### Data set: change in volume per atom and distance to the site's neighbours of cobalt-doped crystals

The table below covers 9 cobalt-doped crystals and gives the change in volume per atom and distance to the site's neighbours of each. r2SCAN calculations in the unnamed code supply every value.

```
crystal	crystal structure	defect	change in volume (%)	mean distance to neighbours (Å)
GaInSbN	R3m	Co-doped, cell of 28 atoms	-2.9	1.79
BaCu2O2	I4_1/amd	Co-doped, cell of 30 atoms	0.2	1.81
ZnO	wurtzite	Co-doped, cell of 48 atoms	0.0	1.98
Si4Sn	R3m	Co-doped, cell of 40 atoms	-1.3	2.24
Al5FeCu4	P4/mmm	Co-doped, cell of 40 atoms	0.0	2.45
In5CuSe8	F-43m	Co-doped, cell of 28 atoms	-3.4	2.48
SiSn	wurtzite	Co-doped, cell of 36 atoms	-0.3	2.54
VIr3	Cu3Au type	Co-doped, cell of 32 atoms	-0.8	2.65
IrSn2	fluorite	Co-doped, cell of 24 atoms	-1.2	2.68
```

Co-doped IrSn2 has the largest distance to the site's neighbours in the table, at 2.68 Å, and Co-doped GaInSbN has the smallest, at 1.79 Å. The distance to the site's neighbours and the change in volume per atom show no clear relation in this table. Nearly equal distances to the site's neighbours (2.45 Å for Co-doped Al5FeCu4, 2.48 Å for Co-doped In5CuSe8) go with clearly different changes in volume per atom (0.0 % and -3.4 %).